We ran r2SCAN+D3(BJ) calculations in VASP for 6 sheets that contain boron. The table shows the resulting band gap and ionisation energy.

```
crystal          form  band gap (eV)  ionisation energy (eV)
BSb      single layer          0.448                    4.65
BAs      single layer          0.982                    5.08
BP       single layer          1.096                    5.25
B2AsN        2 layers          1.829                    5.51
B4PN3        2 layers          3.303                    6.23
BN       single layer          5.236                    6.03
```

- The highest ionisation energy is found for B4PN3 (6.23 eV), the lowest ionisation energy for BSb (4.65 eV).
- Crystals with a higher ionisation energy mostly have a larger band gap as well.
- Not all crystals follow this. B4PN3 has a higher ionisation energy than BN, 6.23 eV against 6.03 eV. Its band gap, 3.303 eV, is still smaller than the 5.236 eV of BN.